Computed distance to the site's neighbours and density of states near the Fermi level of point defects in crystals that contain rhenium

Below are 10 point defects in crystals that contain rhenium. For each, the distance to the site's neighbours and density of states near the Fermi level were calculated with PBEsol, using GPAW.

| crystal | crystal structure | defect | mean distance to neighbours (Å) | DOS within 0.4 eV of the Fermi level (states/eV per atom) |
|---|---|---|---|---|
| ReTe2 | Pa-3 | 12.5% Bi | 2.915 | 0.886 |
| NbReSi | P-62m | 16.7% Hf | 2.815 | 0.504 |
| RuRe | P3m1 | 20% Pt | 2.745 | 0.804 |
| ReMoTe2S2 | Imm2 | I-doped, cell of 24 atoms | 2.632 | 0.391 |
| Be4GaRe | F-43m | Al-doped, cell of 24 atoms | 2.591 | 0.482 |
| Re4As6S3 | R3m | V-doped, cell of 26 atoms | 2.540 | 0.297 |
| Re2C | P6_3/mmc | 25% Ag | 2.361 | 0.515 |
| ReB2 | P6_3/mmc | W-doped, cell of 24 atoms | 2.259 | 0.222 |
| ReMoO6 | P4mm | Ta-doped, cell of 32 atoms | 1.971 | 0.154 |
| ReWO6 | P4/mbm | Ta-doped, cell of 32 atoms | 1.959 | 0.134 |

The density of states near the Fermi level reaches its maximum for ReTe2 with 12.5% Bi and its minimum for Ta-doped ReWO6. The two values are 0.886 states/eV per atom and 0.134 states/eV per atom. The distance to the site's neighbours and the density of states near the Fermi level tend to rise together. Where the distance to the site's neighbours is larger, the density of states near the Fermi level is mostly higher too. I-doped ReMoTe2S2 is an exception. Its distance to the site's neighbours is larger than that of Re2C with 25% Ag (2.632 Å against 2.361 Å). Yet its density of states near the Fermi level, 0.391 states/eV per atom, is lower than that of Re2C with 25% Ag, 0.515 states/eV per atom.